For 10 crystals that contain oxygen, the volume per atom, density and band gap given here were calculated with PBE, using Quantum ESPRESSO 7.5. The mean atomic mass is taken from the formula of each crystal, not from the calculations.

```
crystal,structure,mean atomic mass (u),volume per atom (Å³),density (g/cm³),band gap (eV)
Na3LiO2,Ibam,17.98,15.3,1.9,0.807
CO2,P3_121,14.67,7.4,3.3,6.125
Na2ScInO4,P-3m1,33.72,15.1,3.7,1.252
NaCu4O4,P-3m1,37.91,12.9,4.9,0.000
Na2TaNbO6,C2,41.58,14.0,4.9,3.878
BaO,NiAs type,76.66,21.2,6.0,2.490
In2O3,Pbca,55.53,13.0,7.1,0.877
Zr2HfNbO8,P-4m2,48.49,11.3,7.1,0.000
CoPdO2,R-3m,49.34,10.6,7.7,0.000
TaW3O8,Pmmm,71.71,11.4,10.4,0.000
```

TaW3O8 shows the highest density in the table (10.4 g/cm³), while the lowest belongs to Na3LiO2 (1.9 g/cm³). Crystals with a higher density mostly also have a higher mean atomic mass.

Not every pair follows the pattern. For CoPdO2 and BaO, the densities are 7.7 g/cm³ and 6.0 g/cm³, so CoPdO2 has the higher density, yet the mean atomic masses are 49.34 u and 76.66 u, and the mean atomic mass of CoPdO2 is the lower one. Each atom of BaO takes up more room than one of CoPdO2 (21.2 Å³ against 10.6 Å³). Because density is mean atomic mass over volume per atom, this explains why BaO is less dense despite its heavier atoms. For the 4 crystals in the table that contain sodium, the mean density comes to 3.9 g/cm³. The remaining crystals have a mean of 6.9 g/cm³.